## Calculated substitution energy and maximum gap near the Fermi level across point defects in crystals that contain cadmium

For 11 point defects in crystals that contain cadmium, the table reports substitution energy and maximum gap near the Fermi level. All entries come from PBEsol calculations run in VASP.

<table>
<tr><th>crystal</th><th>crystal structure</th><th>defect</th><th>substitution energy (eV)</th><th>max. gap near the Fermi level (eV)</th></tr>
<tr><td>Cd4TeSe3</td><td>P3m1</td><td>Al-doped, cell of 32 atoms</td><td>0.308</td><td>0.409</td></tr>
<tr><td>Al2CdS4</td><td>spinel</td><td>Se-doped, cell of 28 atoms</td><td>0.493</td><td>2.257</td></tr>
<tr><td>CdGeP2</td><td>I-42d</td><td>Br-doped, cell of 32 atoms</td><td>0.567</td><td>0.369</td></tr>
<tr><td>CdSe</td><td>zinc blende</td><td>In-doped, cell of 32 atoms</td><td>0.643</td><td>0.350</td></tr>
<tr><td>CdS</td><td>Imm2</td><td>In-doped, −1% biaxial strain in the (110) plane, cell of 32 atoms</td><td>0.739</td><td>0.897</td></tr>
<tr><td>ZnCdSe2</td><td>P6_3mc</td><td>Br-doped, −1.5% biaxial strain in the (0001) plane, cell of 32 atoms</td><td>0.970</td><td>0.441</td></tr>
<tr><td>CdTe</td><td>Imm2</td><td>As-doped, +1% biaxial strain in the (110) plane, cell of 32 atoms</td><td>1.389</td><td>0.462</td></tr>
<tr><td>Cd2SeS</td><td>P3m1</td><td>As-doped, cell of 36 atoms</td><td>2.050</td><td>0.401</td></tr>
<tr><td>ZnCd2Te3</td><td>Imm2</td><td>Sb-doped, cell of 30 atoms</td><td>2.344</td><td>0.949</td></tr>
<tr><td>CdCu2SiS4</td><td>Pmn2_1</td><td>Sb-doped, cell of 32 atoms</td><td>2.521</td><td>0.682</td></tr>
<tr><td>Be3CdSeS3</td><td>P3m1</td><td>Sb-doped, cell of 32 atoms</td><td>3.121</td><td>0.337</td></tr>
</table>

Comparing substitution energy with maximum gap near the Fermi level across the entries reveals no clear pattern. Values of maximum gap near the Fermi level range from 0.337 eV for Sb-doped Be3CdSeS3 up to 2.257 eV for Se-doped Al2CdS4. Neutral defects only, with energies for atoms exchanged with the pure elements.